Silicon vacancies: calculated outward shift of the neighbours and defect formation energy

For this exercise we take 16 silicon vacancies and tabulate their outward shift of the neighbours and defect formation energy, values that were calculated with PBEsol using VASP 6.6.1.

| crystal | crystal structure | defect | mean outward shift of neighbours (Å) | defect formation energy (eV) |
|---|---|---|---|---|
| Si7C | P-4m2 | Si vacancy (site 1 of 4), cell of 31 atoms | −0.318 | 2.6 |
| Si | diamond | Si vacancy, cell of 31 atoms | −0.169 | 3.7 |
| TiPt3Si4 | Pm | Si vacancy (site 3 of 4), cell of 31 atoms | −0.068 | 2.1 |
| Ta2Si | I4/mcm | Si vacancy, cell of 23 atoms | −0.065 | 1.8 |
| W4MoSi10 | Immm | Si vacancy (next to 1 Mo, 5 Si and 4 W), cell of 29 atoms | −0.033 | 2.9 |
| W3MoSi8 | P2/m | Si vacancy (site 3 of 4), cell of 23 atoms | −0.027 | 3.0 |
| NiCuSi | half-Heusler | Si vacancy, cell of 23 atoms | −0.025 | 3.2 |
| ZrPtSi2 | Pmc2_1 | Si vacancy (next to 2 Pt, 4 Si and 4 Zr), cell of 31 atoms | −0.024 | 2.3 |
| Ti2TaNbSi8 | Cm | Si vacancy (site 4 of 6), cell of 23 atoms | −0.016 | 0.6 |
| FeCo2Si | Heusler | Si vacancy, cell of 31 atoms | −0.013 | 2.6 |
| Si5GeC4 | Cm | Si vacancy (site 5 of 5), cell of 29 atoms | 0.000 | 0.3 |
| Sc5Si3 | P6_3/mcm | Si vacancy, cell of 31 atoms | 0.023 | 1.0 |
| CaSi2 | R-3m | Si vacancy (site 2 of 2), cell of 23 atoms | 0.070 | 1.8 |
| Si2GeN4 | P2_1/m | Si vacancy (site 1 of 2), cell of 27 atoms | 0.093 | 11.9 |
| NbSi3C4 | R3m | Si vacancy (site 1 of 3), cell of 31 atoms | 0.197 | 5.9 |
| SnSiO4 | Cmmm | Si vacancy, +1.5% biaxial strain in the (010) plane, cell of 23 atoms | 0.252 | 13.0 |

The outward shift of the neighbours is largest for the Si vacancy in SnSiO4, at 0.252 Å, and smallest for the Si vacancy in Si7C, at −0.318 Å. Sorting the crystals by outward shift of the neighbours leaves the defect formation energy scattered, so within this table the two are not clearly related.

All defects considered here are neutral, and their energies are given for atoms exchanged with the pure elements.